This table gives formation energy, density of states near the Fermi level and mean nearest-neighbour distance for 14 crystals of space group P-6m2. They were computed in Quantum ESPRESSO at the PBE level.

| crystal | formation energy (eV/atom) | DOS within 0.2 eV of the Fermi level (states/eV per atom) | mean nearest-neighbour distance (Å) |
|---|---|---|---|
| LiLaAg | -0.1555 | 0.963 | 2.9502 |
| LaZnAg | -0.3463 | 0.758 | 2.9295 |
| Hf7Nb2 | 0.0753 | 1.004 | 2.9165 |
| Ru3Mo | 0.0414 | 0.979 | 2.6803 |
| InCu3AgBi | 0.2626 | 0.336 | 2.6559 |
| CdNi2Au2Ge | 0.0246 | 0.626 | 2.6192 |
| CoCu6Pt | 0.0521 | 0.869 | 2.5662 |
| InNi2Sb | -0.1792 | 0.568 | 2.5646 |
| Ti4PdSi | -0.4768 | 0.932 | 2.5535 |
| Al6CuIr | -0.2905 | 0.339 | 2.5067 |
| Zr3RuN4 | -0.9399 | 0.563 | 2.2543 |
| ZrTaN2 | -1.3887 | 0.375 | 2.2323 |
| Nb3AlN4 | -1.0103 | 0.045 | 2.1901 |
| TiBeB | -0.5461 | 0.400 | 2.0813 |

Of all entries, InCu3AgBi has the highest formation energy (0.2626 eV/atom) and ZrTaN2 the lowest (-1.3887 eV/atom). Crystals with a larger mean nearest-neighbour distance mostly have a higher formation energy as well.

LaZnAg and CoCu6Pt go against this tendency. The mean nearest-neighbour distance of LaZnAg is larger (2.9295 Å against 2.5662 Å), yet its formation energy is lower: -0.3463 eV/atom against 0.0521 eV/atom. LiLaAg compared with InCu3AgBi gives a second exception. Its mean nearest-neighbour distance is larger (2.9502 Å against 2.6559 Å), and its formation energy is nevertheless lower (-0.1555 eV/atom against 0.2626 eV/atom).